### Calculated density and lattice parameter a for crystals of space group P4/nmm that contain tellurium

Here are 13 crystals of space group P4/nmm that contain tellurium with their density and lattice parameter a, calculated with PET-OMAD-S using UPET 0.3.1. Unlike the other columns, the mean atomic mass is simply worked out from the formula.

```
crystal  mean atomic mass (u)  density (g/cm³)  a (Å)
KLiTe                      58             3.31  4.771
KCuTe                      77             4.87  4.508
KAgTe                      92             5.20  4.711
NaCuTe                     71             5.37  4.323
CaAgTeF                    74             6.08  4.113
SrAgTeF                    86             6.49  4.293
BaAgTeF                    98             6.77  4.498
LaSbTe                    129             6.93  4.393
LaCuTeO                    87             7.33  4.211
NaAuTe                    116             7.87  4.492
HfSiTe                    111             8.69  3.636
CuBiTeO                   104             9.06  3.995
AgBiTeO                   115             9.28  4.078
```

- Where the density is higher, the lattice parameter a tends to be smaller.
- NaAuTe and CaAgTeF go the other way. The density is 7.87 g/cm³ for NaAuTe and 6.08 g/cm³ for CaAgTeF, so higher for NaAuTe, but the lattice parameter a of NaAuTe is larger, 4.492 Å against 4.113 Å.
- Comparing BaAgTeF with NaCuTe also breaks the pattern. With 6.77 g/cm³, BaAgTeF has the higher density of the two (against 5.37 g/cm³ for NaCuTe), while its lattice parameter a of 4.498 Å is larger than the 4.323 Å of NaCuTe.